### Density of states near the Fermi level and formation energy of crystals that contain lanthanum

Table 1 gives calculated values of density of states near the Fermi level and formation energy for 10 crystals that contain lanthanum. The calculations used LDA and were run in Quantum ESPRESSO 7.5. Mean atomic masses are fixed by the composition. They do not depend on the calculations.

\begin{tabular}{lrrrr}
\hline
crystal & structure & mean atomic mass (u) & DOS within 0.2 eV of the Fermi level (states/eV per atom) & formation energy (eV/atom) \\
\hline
LaAuSb2 & P4/nmm & 144.8 & 0.29 & -0.81 \\
LaPtSi & I4\_1md & 120.7 & 0.66 & -1.15 \\
LaCu & CsCl type & 101.2 & 1.03 & -0.05 \\
LaNiSi & I4\_1md & 75.2 & 0.75 & -0.72 \\
LaTiSi & I4\_1md & 71.6 & 1.48 & -0.26 \\
La2NiSi3 & P-6m2 & 70.1 & 0.73 & -0.74 \\
LaMgSi & I4\_1md & 63.8 & 0.82 & -0.43 \\
Sr2LaHfO6 & Fm-3m & 58.9 & 0.60 & -3.16 \\
LaNiBN & P4/nmm & 55.6 & 0.39 & -1.13 \\
La2AlRuO6 & Fm-3m & 50.2 & 0.41 & -3.05 \\
\hline
\end{tabular}

Of the crystals listed, LaCu has the highest formation energy, at −0.05 eV/atom. The lowest formation energy belongs to Sr2LaHfO6, at −3.16 eV/atom. Where the formation energy is higher, the density of states near the Fermi level is usually higher as well. The trend does not hold for LaAuSb2 relative to Sr2LaHfO6. The formation energy is higher for LaAuSb2 (−0.81 eV/atom) than for Sr2LaHfO6 (−3.16 eV/atom). The density of states near the Fermi level of LaAuSb2 (0.29 states/eV per atom) is nonetheless lower than that of Sr2LaHfO6 (0.60 states/eV per atom).